## Crystals of two elements: static permittivity and minimum optical phonon frequency

For 6 crystals of two elements, the static permittivity and minimum optical phonon frequency were calculated with PBE in the unnamed plane-wave code and collected in the table below.

| crystal | static relative permittivity | min. optical phonon at Γ (cm⁻¹) |
|---|---|---|
| AlN (wurtzite) | 8.80 | 236.5 |
| CdF2 (fluorite) | 9.81 | 193.1 |
| AlN (NiAs type) | 19.57 | 182.6 |
| Rb2Se (antifluorite) | 6.46 | 74.6 |
| Al2S3 (P6_1) | 8.65 | 57.0 |
| CdF2 (Pnma) | 12.13 | 47.5 |

AlN (wurtzite) showed the highest minimum optical phonon frequency in the table (236.5 cm⁻¹), while the lowest minimum optical phonon frequency, 47.5 cm⁻¹, was found for CdF2 (Pnma). The static permittivity and the minimum optical phonon frequency showed no evident connection among these crystals. For AlN (wurtzite) the static permittivity came to 8.80 and for Al2S3 to 8.65, almost the same, yet the minimum optical phonon frequency was 236.5 cm⁻¹ for AlN (wurtzite) and 57.0 cm⁻¹ for Al2S3.